For 12 films with (100) faces, the surface energy and mean nearest-neighbour distance were calculated with CHGNet 0.3.0, using the chgnet package, and the results are collected in the table.

| crystal | crystal structure | film | surface energy (J/m²) | mean nearest-neighbour distance (Å) |
|---|---|---|---|---|
| CeFeSi(100) | P4/nmm | 6.0 Å | 0.92 | 2.4789 |
| AlGa2AsP2(100) | I-4m2 | 5.9 Å | 0.44 | 2.3576 |
| RuP2(100) | Pnnm | 10.2 Å | 1.08 | 2.2206 |
| ThRu2Ge2(100) | I4/mmm | 6.4 Å | 0.99 | 2.5850 |
| MnFe6(100) | C2/m | 10.1 Å | 1.61 | 2.3977 |
| CoNiIrSi6(100) | Imm2 | 7.6 Å | 0.76 | 2.2908 |
| HfO2(100) | P4_2/nmc | 8.9 Å | 1.16 | 2.0544 |
| ZrO2(100) | P4_2/nmc | 9.0 Å | 1.04 | 2.0850 |
| Sr2CdPt2(100) | Immm | 9.1 Å | 0.52 | 2.8422 |
| Cs2SnCl6(100) | Fm-3m | 11.4 Å | 0.05 | 2.7486 |
| TiNbO4(100) | Cmmm | 6.6 Å | 0.43 | 1.9204 |
| SnO2(100) | P4_2/mnm | 4.8 Å | 0.94 | 2.0351 |

Between the surface energy and the mean nearest-neighbour distance, no consistent trend can be seen here. The mean nearest-neighbour distance spans from 1.9204 Å for TiNbO4(100) to 2.8422 Å for Sr2CdPt2(100).